## Computed defect formation energy, maximum gap near the Fermi level and maximum atomic spin moment for magnesium vacancies

The table below lists the defect formation energy, maximum gap near the Fermi level and maximum atomic spin moment of 10 magnesium vacancies, as calculated with LDA in VASP 6.6.1.

\begin{tabular}{lrrrrr}
\hline
crystal & crystal structure & defect & defect formation energy (eV) & max. gap near the Fermi level (eV) & max. spin moment of an atom (μB) \\
\hline
Mg4Se3S & R3m & Mg vacancy (site 2 of 4), cell of 31 atoms & 5.4 & 1.9 & 0.335 \\
Mg2SiGeN4 & P2\_1 & Mg vacancy (site 1 of 2), cell of 31 atoms & 6.9 & 3.0 & 0.278 \\
Mg2SiSnN4 & I-4 & Mg vacancy (site 2 of 2), cell of 31 atoms & 7.1 & 1.8 & 0.295 \\
CaMg3O8 & R-3 & Mg vacancy, cell of 23 atoms & 8.0 & 3.2 & 0.301 \\
MgZnO2 & C2/m & Mg vacancy (site 2 of 2), cell of 31 atoms & 8.7 & 1.9 & 0.344 \\
MgSiO3 & Pnma & Mg vacancy, cell of 39 atoms & 8.8 & 6.1 & 0.215 \\
Mg2AlGa3O8 & Imm2 & Mg vacancy, cell of 27 atoms & 9.5 & 2.8 & 0.309 \\
MgO & P4\_2/mnm & Mg vacancy, cell of 31 atoms & 9.5 & 3.3 & 0.339 \\
MgAl2O4 & spinel & Mg vacancy, cell of 27 atoms & 9.6 & 5.0 & 0.353 \\
MgZnF4 & Cmmm & Mg vacancy, cell of 23 atoms & 12.4 & 5.3 & 0.194 \\
\hline
\end{tabular}

Where the maximum gap near the Fermi level is larger, the defect formation energy is usually higher too. The Mg vacancy in Mg2SiGeN4 and the Mg vacancy in MgZnO2 form an exception: the larger maximum gap near the Fermi level belongs to the Mg vacancy in Mg2SiGeN4 (3.0 eV, compared with 1.9 eV), whereas its defect formation energy (6.9 eV) is lower than that of the Mg vacancy in MgZnO2 (8.7 eV).

The defect energies are stated for neutral defects, with atoms exchanged with the pure elements.